For each of 12 crystals that contain barium the table gives effective hole mass, bulk modulus, longitudinal speed of sound and Debye temperature from PBEsol calculations run in the unnamed code. Such calculations cannot tell whether all of these crystals can be prepared. Some of them are known only on paper.

| crystal | hole mass (mₑ) | bulk modulus (GPa) | longitudinal speed of sound (km/s) | elastic Debye temperature (K) |
|---|---|---|---|---|
| BaSrZrTiO6 (F-43m) | 1.20 | 174 | 7.281 | 582 |
| Ba3ZrSn2O9 (P4/mmm) | 1.83 | 155 | 6.424 | 511 |
| Ba3Sc2O6 (I4/mmm) | 1.37 | 103 | 5.499 | 386 |
| BaSrAgSbO6 (I-4) | 1.71 | 116 | 5.013 | 330 |
| Ba2Sn3O8 (C2/m) | 2.10 | 103 | 4.999 | 323 |
| Ba4CaO5 (I4/m) | 0.92 | 78 | 4.742 | 323 |
| Ba2MgS3 (P-3m1) | 0.51 | 53 | 4.475 | 261 |
| BaSrMg4Sb4 (P2/m) | 0.22 | 40 | 4.139 | 258 |
| Ba3MoO6 (C2/m) | 1.77 | 98 | 4.570 | 250 |
| Ba2ZnAsN (P2_1/m) | 0.27 | 47 | 3.739 | 234 |
| BaLi2GeSe4 (I-42m) | 0.67 | 36 | 3.689 | 231 |
| Ba3Na3BiP2 (P-6) | 0.22 | 32 | 3.576 | 221 |

Sorting by effective hole mass roughly sorts by bulk modulus as well, with higher bulk moduli mostly among crystals of larger effective hole mass. The tendency fails for Ba2Sn3O8 compared with BaSrZrTiO6. Its effective hole mass is larger (2.10 mₑ against 1.20 mₑ), but its bulk modulus is lower (103 GPa against 174 GPa). Crystals that contain oxygen (7 in the table) average 1.56 mₑ in effective hole mass, while the others average 0.38 mₑ.